### Worked example with crystals that contain hafnium: density of states near the Fermi level and formation energy

In this example, VASP 6.6.1 and RPBE were used to calculate the density of states near the Fermi level and formation energy for 15 crystals that contain hafnium, and the results are collected in the table below. Only the mean atomic mass is not calculated here. It is simply derived from the formula of each crystal.

\begin{tabular}{lrrrr}
\hline
crystal & structure & DOS within 0.2 eV of the Fermi level (states/eV per atom) & mean atomic mass (u) & formation energy (eV/atom) \\
\hline
ZrHf & Cmmm & 1.681 & 135 & 0.11 \\
ZrHfAlN3 & P3m1 & 0.162 & 56 & -1.28 \\
ZrHf2TaN4 & I-4m2 & 0.369 & 86 & -1.34 \\
HfNb3 & P-6m2 & 1.430 & 114 & 0.28 \\
Hf2PN & R-3m & 0.226 & 100 & -1.25 \\
HfC & rock salt & 0.140 & 95 & -1.01 \\
ZrHfWN3 & P3m1 & 0.462 & 83 & -0.92 \\
Hf2Cd & I4/mmm & 0.654 & 156 & -0.07 \\
Hf2TiTaN4 & I-4m2 & 0.424 & 80 & -1.34 \\
HfN & rock salt & 0.317 & 96 & -1.56 \\
HfTa3 & P-6m2 & 1.459 & 180 & 0.28 \\
HfMoN2 & P-6m2 & 0.644 & 76 & -0.66 \\
ZrHfTiN3 & P3m1 & 0.365 & 60 & -1.54 \\
ZrHf2TiN4 & I-4m2 & 0.369 & 69 & -1.54 \\
ZrHfCrN3 & P3m1 & 0.341 & 61 & -1.13 \\
\hline
\end{tabular}

Looking down the column, ZrHf has the highest density of states near the Fermi level in the table (1.681 states/eV per atom), while HfC has the lowest (0.140 states/eV per atom). Next, compare density of states near the Fermi level and formation energy. In this table, a higher density of states near the Fermi level usually goes along with a higher formation energy.

Looking closely, ZrHf2TiN4 and HfC do not fit the pattern. The density of states near the Fermi level is 0.369 states/eV per atom for ZrHf2TiN4 and 0.140 states/eV per atom for HfC, while the formation energy is -1.54 eV/atom for ZrHf2TiN4 and -1.01 eV/atom for HfC, so the formation energy of ZrHf2TiN4 is lower. For a further exception, take Hf2TiTaN4 and ZrHfCrN3. You would expect Hf2TiTaN4, with the higher density of states near the Fermi level of 0.424 states/eV per atom against 0.341 states/eV per atom, to follow the trend. Its formation energy, however, is lower: -1.34 eV/atom for Hf2TiTaN4 compared with -1.13 eV/atom for ZrHfCrN3.